Below are mean nearest-neighbour distance and density for 8 crystals that contain lanthanum. They come from calculations with optB88-vdW, carried out in CP2K 2026.2.

| crystal | mean nearest-neighbour distance (Å) | density (g/cm³) |
|---|---|---|
| KLaTi2O6 (Fm-3m) | 2.1224 | 5.096 |
| La2PTe (P4/mmm) | 3.1456 | 5.801 |
| Cs2NaLaCl6 (Fm-3m) | 2.9482 | 3.237 |
| La4P3Te (Pm-3m) | 3.0923 | 5.448 |
| LaYCF (R3m) | 2.5220 | 5.988 |
| LaYCF (P3m1) | 2.5502 | 5.962 |
| LaP (rock salt) | 3.0326 | 5.057 |
| La2WS6 (R-3) | 2.4943 | 5.402 |

Sorting by mean nearest-neighbour distance does not bring the densities into any recognisable order. The largest mean nearest-neighbour distance in the table belongs to La2PTe (3.1456 Å), the smallest to KLaTi2O6 (2.1224 Å).